### Calculated minimum direct gap and surface energy of films that contain sodium

For 8 films that contain sodium we calculated the minimum direct gap and surface energy with PBEsol in FLEUR, and the results are in the table below.

```
crystal	crystal structure	film	minimum direct gap (eV)	surface energy (J/m²)
NaLiCl2(11-20)	R-3m	11.3 Å	4.782	0.316
Na2BrCl(110)	P4/mmm	14.4 Å	4.579	0.141
NaH(001)	rock salt	7.2 Å	4.445	0.235
NaBr(110)	rock salt	16.7 Å	3.654	0.293
NaAgCl2(110)	P4/mmm	11.0 Å	2.587	0.172
Na3P(0001)	P6_3/mmc	8.8 Å	0.534	0.353
NaBiS2(11-20)	R-3m	6.0 Å	0.513	0.696
Na3Sb(10-11)	P6_3/mmc	8.3 Å	0.334	0.395
```

In terms of minimum direct gap, Na3Sb(10-11) sits at the low end with 0.334 eV and NaLiCl2(11-20) at the high end with 4.782 eV. On the whole, the minimum direct gap and the surface energy move in opposite directions: a larger minimum direct gap tends to come with a lower surface energy. The trend breaks for NaLiCl2(11-20) and NaAgCl2(110). NaLiCl2(11-20) has a minimum direct gap of 4.782 eV and NaAgCl2(110) one of 2.587 eV, yet the surface energy is 0.316 J/m² for NaLiCl2(11-20) and 0.172 J/m² for NaAgCl2(110), so higher for NaLiCl2(11-20). Crystals that contain chlorine (3 of them) have a mean minimum direct gap of 3.983 eV, compared with 1.896 eV for the others.